### Calculated values of formation energy, density and mean nearest-neighbour distance for crystals that contain ruthenium

The following table reports calculated formation energy, density and mean nearest-neighbour distance for 15 crystals that contain ruthenium, obtained with SevenNet-0 in SevenNet 0.13.0. Unlike the other columns, the mean atomic mass does not result from the calculations and is obtained from the formula alone.

| crystal | structure | formation energy (eV/atom) | density (g/cm³) | mean nearest-neighbour distance (Å) | mean atomic mass (u) |
|---|---|---|---|---|---|
| PdRu | R-3m | 0.2247 | 11.7 | 2.732 | 103.75 |
| MgRu2 | cubic Laves | 0.0329 | 7.8 | 2.725 | 75.48 |
| Ir3Ru | Imm2 | -0.0204 | 19.6 | 2.695 | 169.43 |
| IrRu3 | R-3m | 0.0491 | 14.5 | 2.694 | 123.86 |
| IrRu3 | Pmm2 | -0.0379 | 14.6 | 2.645 | 123.86 |
| CoRu8 | I4/mmm | 0.0579 | 11.7 | 2.639 | 96.39 |
| CuRu | WC type | 0.2845 | 10.3 | 2.629 | 82.31 |
| YRu2ReSi2 | Cmmm | -0.5710 | 9.0 | 2.570 | 88.90 |
| Al4CuRu | I422 | -0.4323 | 4.9 | 2.567 | 45.42 |
| Co2CuRu | C2/m | 0.1849 | 9.8 | 2.519 | 70.62 |
| Ru5Mo3 | R32 | -0.0397 | 11.1 | 2.519 | 99.15 |
| VNiRu2Si2 | Pmc2_1 | -0.5322 | 8.0 | 2.443 | 61.32 |
| Sr2ZrRuO6 | I4/m | -2.5324 | 5.7 | 2.145 | 46.35 |
| SrCaZrRuO6 | I-4 | -2.5111 | 5.3 | 2.124 | 41.60 |
| Ca2RuSnO6 | I4/m | -1.9590 | 5.3 | 2.106 | 39.59 |

The mean atomic mass and the density are positively correlated: where the mean atomic mass is higher, the density is usually higher too. For Al4CuRu and Ca2RuSnO6 the trend is reversed: Al4CuRu has the higher mean atomic mass of the two (45.42 u against 39.59 u), while its density is lower (4.9 g/cm³ against 5.3 g/cm³).

Because density is the ratio of mean atomic mass to volume per atom, Al4CuRu can be less dense than Ca2RuSnO6 while having the heavier atoms. Its atoms take up more room (15.5 Å³ compared with 12.5 Å³), and this fully explains the difference. The mean density is 16.2 g/cm³ among the 3 crystals that contain iridium and 8.4 g/cm³ among the remaining ones.